### Crystals that contain silicon: band gaps

The table below lists the band gaps of 13 crystals that contain silicon, as calculated with mBJ in VASP. The underlying structures are those obtained from an earlier relaxation with PBE. The mean atomic mass is not a result of the calculations but follows directly from the chemical formula.

```
crystal       structure  mean atomic mass (u)  band gap (eV)
SiGe3Sn4N8           P1                 52.05          1.732
Si2PbN4           I-42d                 45.63          1.492
HfSi2SnO8          Pmmm                 40.11          3.330
SiGeSn2O8            Pm                 38.84          2.755
Zr2Si2GeSnN8         Pm                 38.72          2.753
WSi2GeO8             Pm                 36.72          0.000
Si3GeSn2N8           Pm                 36.17          2.902
SiGe3O8            C2/m                 31.16          3.619
Al2Ga2SiO8           Cm                 26.88          5.194
MgZnSi2O6            R3                 24.18          6.269
Sc2Al2SiO8           Cm                 23.07          4.815
SiO2              I-42d                 20.03          8.839
SiO2               C2/c                 20.03          8.524
```

As a rule, those crystals whose mean atomic mass is higher have a band gap that is smaller. Not every crystal fits. HfSi2SnO8 has a higher mean atomic mass than WSi2GeO8 (40.11 u against 36.72 u), but a larger band gap (3.330 eV against 0.000 eV). Among the crystals in the table, SiO2 (I-42d) has the largest band gap, at 8.839 eV, while WSi2GeO8 has the smallest, at 0.000 eV. Those 6 crystals in the table that contain germanium average 2.293 eV in band gap, while the others average 5.495 eV.